**Lattice parameter a and band gap of crystals of space group I-42m that contain phosphorus**

For this part of the report we calculated the lattice parameter a and band gap of 9 crystals of space group I-42m that contain phosphorus using PBEsol in GPAW, and the results are collected in the table.

| crystal | a (Å) | band gap (eV) |
|---|---|---|
| KNa2PS4 | 7.027 | 2.450 |
| LiAg2PS4 | 5.611 | 1.582 |
| Al3InP4 | 5.571 | 1.561 |
| NaAg2PS4 | 6.075 | 1.458 |
| TlAg2PS4 | 6.556 | 1.304 |
| AlIn3P4 | 5.767 | 1.183 |
| KAg2PS4 | 6.507 | 1.136 |
| Al4Sb3P | 5.980 | 0.995 |
| In4As3P | 6.027 | 0.000 |

KNa2PS4 comes out with the largest lattice parameter a in the table, 7.027 Å, while Al3InP4 has the smallest, 5.571 Å. For these crystals, the lattice parameter a does not follow the band gap in any obvious way. For the 3 crystals in the table that contain aluminium, the mean lattice parameter a comes to 5.773 Å. For all the others it is 6.300 Å.